## Crystals of space group I4/mmm: density of states near the Fermi level and degree of spin polarisation near the Fermi level

For 6 crystals of space group I4/mmm we list here the density of states near the Fermi level and degree of spin polarisation near the Fermi level, which were obtained from calculations with HSE06, carried out in the unnamed code. Before these calculations were made, the structures had been relaxed with a different method, PBEsol. Of the quantities in the table, only the mean atomic mass is not a calculated result, being given by the formula of each crystal.

```
crystal,mean atomic mass (u),DOS within 0.2 eV of the Fermi level (states/eV per atom),degree of spin polarisation (%)
Ba2MnCu2Se2O2,71.8,0.0,9
CoCu8,63.0,0.2,7
CoNi8,58.7,0.3,28
FeCo8,58.6,0.3,29
AlFe7,52.2,0.4,39
Ti2Co,51.6,0.5,5
```

If one sets the degree of spin polarisation near the Fermi level against the mean atomic mass, no consistent pattern emerges for these crystals. AlFe7 and Ti2Co have nearly the same mean atomic mass, 52.2 u and 51.6 u, but their degrees of spin polarisation near the Fermi level differ clearly, at 39 % and 5 %.